**Calculated change in volume per atom, distance to the site's neighbours and density of states near the Fermi level of point defects in crystals that contain carbon**

The following table holds calculated values. It gives the change in volume per atom, distance to the site's neighbours and density of states near the Fermi level for 10 point defects in crystals that contain carbon. The calculations used PBE in VASP.

```
crystal   crystal structure                      defect  change in volume (%)  mean distance to neighbours (Å)  DOS within 0.4 eV of the Fermi level (states/eV per atom)
Ge5C3                  Pmm2                     16.7% P                  8.50                           2.3392                                                       0.17
NbMoCN                 P3m1  Cl-doped, cell of 36 atoms                  2.68                           2.3831                                                       0.39
Ti7NbC4                 R3m                    12.5% Cl                  2.39                           2.3353                                                       0.75
TaNb4CN4              P-6m2   S-doped, cell of 40 atoms                  2.15                           2.3611                                                       0.25
TiNbAlC               P-3m1                      25% Zr                  2.14                           2.2594                                                       0.36
Si2GeC                  R3m  Ga-doped, cell of 32 atoms                  1.15                           2.1539                                                       0.15
V2CN                 P4/mmm                       25% B                  1.08                           2.1388                                                       0.62
TaVC2                  R-3m                    14.3% Hf                  0.70                           2.2394                                                       0.43
Hf2TiC3               P-3m1  Nb-doped, cell of 24 atoms                  0.64                           2.2440                                                       0.18
HfTiC2                 R-3m                    14.3% Nb                 −0.88                           2.2462                                                       0.17
```

The change in volume per atom ranges from −0.88 % for HfTiC2 with 14.3% Nb to 8.50 % for Ge5C3 with 16.7% P. Crystals with a larger change in volume per atom mostly have a larger distance to the site's neighbours as well. Compare Ga-doped Si2GeC with HfTiC2 with 14.3% Nb. The change in volume per atom is larger for Ga-doped Si2GeC (1.15 % against −0.88 %). The distance to the site's neighbours is smaller for Ga-doped Si2GeC (2.1539 Å against 2.2462 Å). This runs against the tendency.